**Outward shift of the neighbours, maximum shift of a host atom and defect formation energy across point defects in crystals that contain osmium**

Here we report the outward shift of the neighbours, maximum shift of a host atom and defect formation energy for 6 point defects in crystals that contain osmium, all calculated with SevenNet-0 using SevenNet.

| crystal | crystal structure | defect | mean outward shift of neighbours (Å) | max. shift of a host atom (Å) | defect formation energy (eV) |
|---|---|---|---|---|---|
| Os3Sn15O14 | Cm | Sn vacancy (site 5 of 11), cell of 31 atoms | 0.29 | 0.51 | 2.885 |
| CsOs2O6 | Fd-3m | Os vacancy, cell of 35 atoms | 0.13 | 0.23 | 3.426 |
| RuOsAs4 | P2/m | As vacancy (next to 1 As, 2 Os and 1 Ru), cell of 23 atoms | 0.12 | 0.18 | 1.875 |
| ZrOs2 | P6_3/mmc | Os vacancy (6-fold site), cell of 35 atoms | −0.04 | 0.05 | 2.023 |
| OsMo3 | Pm-3n | Os-on-Mo antisite, cell of 32 atoms | −0.01 | 0.03 | 0.878 |
| Nb3Os | Pm-3n | Os vacancy, cell of 31 atoms | −0.02 | 0.02 | 2.473 |

The data show a tendency for the maximum shift of a host atom to follow the outward shift of the neighbours, so crystals with a larger outward shift of the neighbours mostly show a larger maximum shift of a host atom. The Os-on-Mo antisite in OsMo3 breaks the pattern relative to the Os vacancy in ZrOs2. Its outward shift of the neighbours is larger (−0.01 Å against −0.04 Å), while its maximum shift of a host atom is smaller (0.03 Å against 0.05 Å). The maximum shift of a host atom ranges from 0.02 Å for the Os vacancy in Nb3Os to 0.51 Å for the Sn vacancy in Os3Sn15O14. The defects are neutral, and their energies refer to atoms exchanged with the pure elements.